### Crystals with the zinc-blende structure: lattice parameter a, minimum direct gap and bulk modulus

The lattice parameter a, minimum direct gap and bulk modulus given here for 6 crystals with the zinc-blende structure are computed values. They come from r2SCAN+D3(BJ) calculations carried out with GPAW.

<table>
<tr><th>crystal</th><th>a (Å)</th><th>minimum direct gap (eV)</th><th>bulk modulus (GPa)</th></tr>
<tr><td>BP</td><td>4.5208</td><td>3.613</td><td>173.4</td></tr>
<tr><td>ZnS</td><td>5.3517</td><td>2.803</td><td>83.0</td></tr>
<tr><td>ZnSe</td><td>5.6249</td><td>1.971</td><td>68.7</td></tr>
<tr><td>CdS</td><td>5.8423</td><td>1.550</td><td>64.1</td></tr>
<tr><td>InP</td><td>5.8762</td><td>1.097</td><td>71.0</td></tr>
<tr><td>CdSe</td><td>6.0932</td><td>1.059</td><td>54.6</td></tr>
</table>

The bulk modulus of BP is the highest in this set, at 173.4 GPa. At the other end, CdSe has a bulk modulus of 54.6 GPa. The lattice parameter a generally decreases with increasing bulk modulus. This holds for most, though not necessarily all, of the crystals. An example against the trend is InP. Its bulk modulus of 71.0 GPa exceeds the 68.7 GPa of ZnSe. Its lattice parameter a of 5.8762 Å is nonetheless larger than that of ZnSe, which is 5.6249 Å.